## Results for crystals that contain copper (volume per atom and maximum atomic spin moment)

The table lists 16 crystals that contain copper with their volume per atom and maximum atomic spin moment. Every value comes from my PBEsol calculations in VASP.

| crystal | volume per atom (Å³) | max. spin moment of an atom (μB) |
|---|---|---|
| CoCu4Ru (R-3m) | 13.982 | 1.42 |
| Mn2CoCuSb2 (P-4m2) | 16.767 | 3.59 |
| Fe4NiCu2Pt (Amm2) | 11.767 | 2.60 |
| AlGaCo2Cu2Ru2 (P4mm) | 12.094 | 1.05 |
| TiCu2 (Cmcm) | 12.869 | 0.55 |
| CeCu2SiGe (I4mm) | 16.296 | 0.20 |
| CoCu (Fd-3m) | 10.866 | 1.59 |
| Zn2CuAs2O8 (P-1) | 12.113 | 0.60 |
| CrFeCo3Cu3 (P-4m2) | 10.836 | 2.73 |
| RbCuCl3 (P6_3/mmc) | 23.675 | 0.50 |
| Fe2CoCu (I4/mmm) | 11.041 | 2.58 |
| Ba2PrCu3O7 (Pmmm) | 13.250 | 1.25 |
| Ti3Co2Cu2 (I4/mmm) | 12.867 | 0.48 |
| Ni3Cu4 (I4/mmm) | 10.881 | 0.39 |
| HfGa2Cu2SnO8 (Imm2) | 11.530 | 0.17 |
| Ni2Cu2Ru (I4/mmm) | 11.464 | 0.51 |

In this table, volume per atom does not follow maximum atomic spin moment in any consistent direction.